The table lists lattice parameter c, lattice parameter b and Drude plasma energy for 8 crystals of space group Immm that contain silicon. All values were calculated with PBEsol in VASP 6.6.1.

| crystal | c (Å) | b (Å) | Drude plasma energy (eV) |
|---|---|---|---|
| Nb2CoSi2 | 7.73 | 5.015 | 3.6 |
| Nb2NiSi2 | 7.69 | 5.032 | 2.7 |
| Nb2CuSi2 | 7.57 | 5.154 | 4.1 |
| Nb2PtSi2 | 7.69 | 5.208 | 3.5 |
| Sc2AlSi2 | 7.99 | 5.501 | 4.2 |
| Hf2AlSi2 | 7.71 | 5.562 | 4.4 |
| Zr2AlSi2 | 7.85 | 5.594 | 4.2 |
| Lu2AlSi2 | 8.33 | 5.598 | 4.4 |

As a rule, a larger lattice parameter b goes with a higher Drude plasma energy. Some crystals may not follow it. Not every crystal fits. Nb2NiSi2 has a larger lattice parameter b than Nb2CoSi2 (5.032 Å against 5.015 Å), but a lower Drude plasma energy (2.7 eV against 3.6 eV).